### Band gap and formation energy for a set of crystals that contain aluminium

This table contains 8 crystals that contain aluminium together with their band gap and formation energy, each calculated with PBE as implemented in Quantum ESPRESSO.

| crystal | structure | band gap (eV) | formation energy (eV/atom) |
|---|---|---|---|
| Al2Mo | Cmmm | 0.0 | -0.1701 |
| Al5Co | R-3c | 0.0 | -0.0723 |
| MnAlNiSi | F-43m | 0.0 | -0.3709 |
| Al3In2As3N8 | Pm | 0.8 | -0.1414 |
| Sc2AlIn3N6 | Cm | 1.1 | -0.5949 |
| GaAlN2 | Ima2 | 2.6 | -0.9054 |
| SrAl2S4 | Cccm | 3.9 | -1.4805 |
| LuAl6GaO12 | R3 | 4.6 | -2.8705 |

Crystals with a larger band gap tend to have a lower formation energy, although not without exception. Compared with MnAlNiSi, Al3In2As3N8 has a larger band gap (0.8 eV against 0.0 eV) and nevertheless a higher formation energy (-0.1414 eV/atom against -0.3709 eV/atom).

Calculations of this kind do not establish whether all of these crystals can be synthesized. Some of them exist only as computed structures.